### Density, mean nearest-neighbour distance and formation energy of crystals of space group Cm

This table covers 14 crystals of space group Cm. It gives their density, mean nearest-neighbour distance and formation energy, calculated with LDA. The program was SIESTA 5.4.2. The mean atomic mass is taken directly from the formula.

```json
[
  {"crystal": "AlGaS3", "density (g/cm³)": 3.465, "mean atomic mass (u)": 39, "mean nearest-neighbour distance (Å)": 2.29, "formation energy (eV/atom)": -1.01},
  {"crystal": "Al2Ga4Se3S3", "density (g/cm³)": 4.117, "mean atomic mass (u)": 55, "mean nearest-neighbour distance (Å)": 2.36, "formation energy (eV/atom)": -0.75},
  {"crystal": "Al3InSbAs3", "density (g/cm³)": 4.451, "mean atomic mass (u)": 68, "mean nearest-neighbour distance (Å)": 2.49, "formation energy (eV/atom)": -0.33},
  {"crystal": "AlGaO3", "density (g/cm³)": 4.940, "mean atomic mass (u)": 29, "mean nearest-neighbour distance (Å)": 1.81, "formation energy (eV/atom)": -2.85},
  {"crystal": "AlGaSe3", "density (g/cm³)": 5.066, "mean atomic mass (u)": 67, "mean nearest-neighbour distance (Å)": 2.44, "formation energy (eV/atom)": -0.67},
  {"crystal": "AlIn3Se4", "density (g/cm³)": 5.197, "mean atomic mass (u)": 86, "mean nearest-neighbour distance (Å)": 2.56, "formation energy (eV/atom)": -0.57},
  {"crystal": "Al2GaInO6", "density (g/cm³)": 5.277, "mean atomic mass (u)": 33, "mean nearest-neighbour distance (Å)": 1.84, "formation energy (eV/atom)": -2.69},
  {"crystal": "Ga4SbAs3", "density (g/cm³)": 5.440, "mean atomic mass (u)": 78, "mean nearest-neighbour distance (Å)": 2.47, "formation energy (eV/atom)": -0.24},
  {"crystal": "In2IBr", "density (g/cm³)": 5.753, "mean atomic mass (u)": 109, "mean nearest-neighbour distance (Å)": 3.09, "formation energy (eV/atom)": -0.88},
  {"crystal": "Ge4SnTe4Se", "density (g/cm³)": 6.349, "mean atomic mass (u)": 100, "mean nearest-neighbour distance (Å)": 2.80, "formation energy (eV/atom)": -0.18},
  {"crystal": "Cr2CuAgSe4", "density (g/cm³)": 6.476, "mean atomic mass (u)": 74, "mean nearest-neighbour distance (Å)": 2.43, "formation energy (eV/atom)": -0.20},
  {"crystal": "In6Sb2As3P", "density (g/cm³)": 6.841, "mean atomic mass (u)": 99, "mean nearest-neighbour distance (Å)": 2.73, "formation energy (eV/atom)": -0.03},
  {"crystal": "TaMoSe4", "density (g/cm³)": 8.202, "mean atomic mass (u)": 99, "mean nearest-neighbour distance (Å)": 2.55, "formation energy (eV/atom)": -0.75},
  {"crystal": "Ta2NbWO6", "density (g/cm³)": 11.206, "mean atomic mass (u)": 73, "mean nearest-neighbour distance (Å)": 2.04, "formation energy (eV/atom)": -2.62}
]
```

In most cases a larger mean nearest-neighbour distance goes with a higher formation energy. This is a tendency, not a law. Compare In2IBr and Cr2CuAgSe4. The mean nearest-neighbour distance of In2IBr is larger: 3.09 Å against 2.43 Å. But its formation energy is lower: -0.88 eV/atom against -0.20 eV/atom. The mean formation energy is -2.72 eV/atom for the 3 crystals that contain oxygen, and -0.51 eV/atom for the rest. LDA usually gives volumes slightly smaller than measured. Densities are therefore slightly too high.